Crystals that contain platinum: calculated density of states near the Fermi level, Fermi velocity and net spin moment per atom

Calculations with VASP at the revTPSS level yielded the density of states near the Fermi level, Fermi velocity and net spin moment per atom reported below for 9 crystals that contain platinum. The geometries were taken from earlier relaxations performed with PBEsol. The mean atomic mass given in the table follows from the composition alone and does not depend on the calculations.

```
crystal   structure  DOS within 0.2 eV of the Fermi level (states/eV per atom)  mean atomic mass (u)  mean Fermi velocity (×10⁵ m/s)  net moment per atom (μB)
FePt      CsCl type                                                      1.208                   125                            3.47                      1.72
FeCoPt         Imm2                                                      1.041                   103                            2.92                      1.63
CoPt           R-3m                                                      0.957                   127                            4.21                      1.06
Co2PdPt        Pmmm                                                      0.951                   105                            3.50                      1.13
FePt3          R-3m                                                      0.945                   160                            4.55                      0.91
CoPt        WC type                                                      0.930                   127                            3.96                      1.12
FeCo2Pt        P2/m                                                      0.837                    92                            3.15                      1.64
MnFeNiPt       P4mm                                                      0.637                    91                            4.12                      1.88
FeCoPt2      P4/mmm                                                      0.532                   126                            4.83                      1.41
```

Across the table, the mean atomic mass generally runs opposite to the net spin moment per atom: where the net spin moment per atom is larger, the mean atomic mass is usually lower. Not all pairs follow the trend. For FePt, the net spin moment per atom is larger than for FeCoPt (1.72 μB against 1.63 μB), while the mean atomic mass of FePt (125 u) is higher than that of FeCoPt (103 u). Averaged over the 6 crystals that contain iron, the net spin moment per atom is 1.53 μB, compared with 1.10 μB for the others.